# Computed distance to the site's neighbours and substitution energy for point defects in crystals that contain platinum

Below are the distance to the site's neighbours and substitution energy for 19 point defects in crystals that contain platinum. I computed every value with r2SCAN in the unnamed code.

\begin{tabular}{lrrrr}
\hline
crystal & crystal structure & defect & mean distance to neighbours (Å) & substitution energy (eV) \\
\hline
Pt2Si3Sn2C3 & P3m1 & N-doped, cell of 40 atoms & 1.77 & -2.663 \\
PtN2 & Pa-3 & Pb-doped, cell of 48 atoms & 2.22 & 2.943 \\
Ca2PtO4 & Pbam & S-doped, cell of 28 atoms & 2.27 & 1.692 \\
PtSe & P4\_2/mmc & As-doped, cell of 32 atoms & 2.41 & 0.770 \\
Pt2Bi2O7 & Fd-3m & Cd-doped, cell of 44 atoms & 2.44 & -0.436 \\
V3Pt & Pm-3n & Fe-doped, cell of 32 atoms & 2.60 & 1.463 \\
Pt2SiGe & Pm & Al-doped, cell of 32 atoms & 2.66 & -1.461 \\
AlPt & P2\_13 & Ag-doped, cell of 32 atoms & 2.69 & 1.778 \\
TiPt3 & Cu3Au type & Co-doped, cell of 32 atoms & 2.71 & 0.789 \\
AlCuPt2 & P4/mmm & Ag-doped, cell of 32 atoms & 2.76 & 0.908 \\
InPt7 & Fm-3m & Ge-doped, cell of 32 atoms & 2.78 & 0.711 \\
AgPt3 & Cu3Au type & Ir-doped, cell of 32 atoms & 2.78 & 0.743 \\
Pt2W & Immm & Nb-doped, cell of 27 atoms & 2.79 & -1.353 \\
GaPt5P & P4/mmm & Ag-doped, cell of 28 atoms & 2.84 & 1.655 \\
TiPtTe2Se2 & – & Sb-doped, sheet, cell of 24 atoms & 2.85 & 1.252 \\
AlPt3 & Cu3Au type & Pb-doped, cell of 32 atoms & 2.86 & 2.553 \\
PtTe2 & CdI2 type & In-doped, cell of 27 atoms & 2.90 & 0.874 \\
Nb3Pt & Pm-3n & Hf-doped, cell of 32 atoms & 3.03 & -0.408 \\
Y2ZnPt & P4/mmm & In-doped, cell of 32 atoms & 3.32 & -0.340 \\
\hline
\end{tabular}

The distance to the site's neighbours does not follow the substitution energy in any obvious way here. The distance to the site's neighbours of In-doped Y2ZnPt, 3.32 Å, is the largest distance to the site's neighbours here, while that of N-doped Pt2Si3Sn2C3, 1.77 Å, is the smallest distance to the site's neighbours.